Here we compare 10 crystals that contain selenium by their Debye temperature and isotopically pure lattice thermal conductivity at 300 K. The values are not measured but calculated, with PBEsol in VASP.

```
crystal    structure  elastic Debye temperature (K)  lattice thermal conductivity at 300 K, single isotopes (W/(m K))
Hg4SeS3         Pmm2                            158                                                              1.01
CsLaSe2         R-3m                            195                                                              1.94
MgCdSe2        P-4m2                            204                                                              6.63
Bi2SeO2       I4/mmm                            241                                                              2.50
Ga2Se2S         Imm2                            246                                                              7.86
KYSe2           R-3m                            264                                                              4.54
MgZn2Se2S      I-4m2                            276                                                             11.59
Al2Se2S         Imm2                            279                                                              9.88
Li4SeS        P4/mmm                            462                                                              8.62
FeSeS       P2_12_12                            573                                                             23.30
```

Of all the crystals listed, FeSeS has the highest Debye temperature (573 K) and Hg4SeS3 the lowest (158 K). There is a tendency for Debye temperature and isotopically pure lattice thermal conductivity at 300 K to go together: a higher Debye temperature generally comes with a higher isotopically pure lattice thermal conductivity at 300 K. An exception is Li4SeS: its Debye temperature is higher than that of MgZn2Se2S (462 K against 276 K), yet its isotopically pure lattice thermal conductivity at 300 K is lower (8.62 W/(m K) against 11.59 W/(m K)).